Results for crystals of three elements: calculated density of states near the Fermi level and magnetocrystalline anisotropy per volume

This table reports calculated density of states near the Fermi level and magnetocrystalline anisotropy per volume for 7 crystals of three elements. All values come from LDA calculations performed in GPAW. All structures were first relaxed using PBEsol, and the present calculations were performed on these relaxed structures.

| crystal | structure | DOS within 0.2 eV of the Fermi level (states/eV per atom) | magnetic anisotropy per volume, positive for an easy axis (MJ/m³) |
|---|---|---|---|
| MnAlCo2 | Heusler | 0.53 | 0.00 |
| CrNiGe | P6_3/mmc | 0.82 | −0.02 |
| FeNiPd2 | P4/mmm | 0.89 | −0.65 |
| CaMn2Sb2 | P-3m1 | 1.12 | −1.31 |
| Co2PdPt | Pmmm | 1.20 | 5.14 |
| CrCoGe | P6_3/mmc | 1.27 | 0.22 |
| CaMn2Bi2 | P-3m1 | 1.35 | −7.65 |

The magnetocrystalline anisotropy per volume ranges from -7.65 MJ/m³ for CaMn2Bi2 to 5.14 MJ/m³ for Co2PdPt. The data do not indicate a systematic dependence of the magnetocrystalline anisotropy per volume on the density of states near the Fermi level. Taking separately the 3 crystals that contain cobalt, one finds a mean magnetocrystalline anisotropy per volume of 1.79 MJ/m³ for them and of -2.41 MJ/m³ for the rest.